### Notes on outward shift of the neighbours and maximum shift of a host atom of point defects in crystals that contain silicon

The table below lists the outward shift of the neighbours and maximum shift of a host atom of 17 point defects in crystals that contain silicon, which I calculated with PBEsol in VASP 6.6.1.

```
crystal     crystal structure                                                                      defect  mean outward shift of neighbours (Å)  max. shift of a host atom (Å)
LuNi2Si2               I4/mmm  Lu-on-Ni antisite, −1% biaxial strain in the (001) plane, cell of 25 atoms                                  0.26                           0.27
SiO2                     Ima2                                   O vacancy (site 3 of 3), cell of 35 atoms                                 -0.36                           0.36
CoSi2                fluorite                                         Co-on-Si antisite, cell of 24 atoms                                 -0.02                           0.02
HfTaSi2                P4/mmm                                                Hf vacancy, cell of 31 atoms                                 -0.20                           0.21
VCoSi                   I-4m2   V-on-Co antisite, −1% biaxial strain in the (001) plane, cell of 24 atoms                                  0.04                           0.08
SiGe                     P3m1                           Ge-on-Si antisite (site 3 of 4), cell of 32 atoms                                  0.03                           0.04
Pt4Si3Ge               Pmn2_1                                                Ge vacancy, cell of 31 atoms                                 -0.07                           0.17
ZnCu2SiSe4                I-4                                         Cu-on-Si antisite, cell of 32 atoms                                  0.03                           0.10
Si2GeSnC4                  Pm                   C vacancy (next to 1 Ge, 1 Si and 2 Sn), cell of 31 atoms                                 -0.07                           0.23
YNi2Si2                I4/mmm                                                Si vacancy, cell of 24 atoms                                 -0.04                           0.06
SiPbC2                   P3m1                            Si-on-C antisite (site 6 of 6), cell of 36 atoms                                  0.23                           0.46
CoNi3Si8                 Pmmm                           Co-on-Ni antisite (site 1 of 2), cell of 24 atoms                                 -0.02                           0.02
Si5GeSn2                 Amm2                                         Sn-on-Ge antisite, cell of 32 atoms                                  0.13                           0.14
CrSi2                  P6_222                                         Cr-on-Si antisite, cell of 27 atoms                                  0.00                           0.06
MoSi2                  P6_222                                         Mo-on-Si antisite, cell of 27 atoms                                  0.02                           0.08
HfSi5N8                   I-4                                  Si vacancy (site 1 of 2), cell of 27 atoms                                 -0.12                           0.88
Si3SnO8                    C2                           Sn-on-Si antisite (site 1 of 2), cell of 24 atoms                                  0.30                           0.35
```

Of all entries, the Sn-on-Si antisite in Si3SnO8 comes out with the largest outward shift of the neighbours (0.30 Å). The smallest outward shift of the neighbours is that of the O vacancy in SiO2, at -0.36 Å. There is no clear tendency linking maximum shift of a host atom and outward shift of the neighbours among these entries.